### Table of maximum atomic spin moment and formation energy for crystals that contain oxygen

Below are 9 crystals that contain oxygen with their maximum atomic spin moment and formation energy, all computed with PBE using Quantum ESPRESSO 7.5.

```
crystal    structure  max. spin moment of an atom (μB)  formation energy (eV/atom)
Na2IrO3         C2/m                             0.467                       -1.18
LiV2O4        P2_1/m                             1.123                       -2.28
NbV2WO8         P2/m                             1.317                       -2.30
Ti2TaVO8          P1                             1.326                       -2.80
NbVO4        P-42_1m                             1.356                       -2.52
YVO3        P6_3/mmc                             1.403                       -2.85
NbV2WO8         Pmmm                             1.419                       -2.25
Ba2CoReO6      Fm-3m                             2.336                       -2.04
CdCo2O3         C2/m                             2.358                       -0.67
```

No consistent trend links formation energy and maximum atomic spin moment in these data. No crystal in the table exceeds CdCo2O3 in maximum atomic spin moment (2.358 μB), and none falls below Na2IrO3 (0.467 μB). Calculations of this kind do not show whether all of these crystals can be made. Some exist only on paper.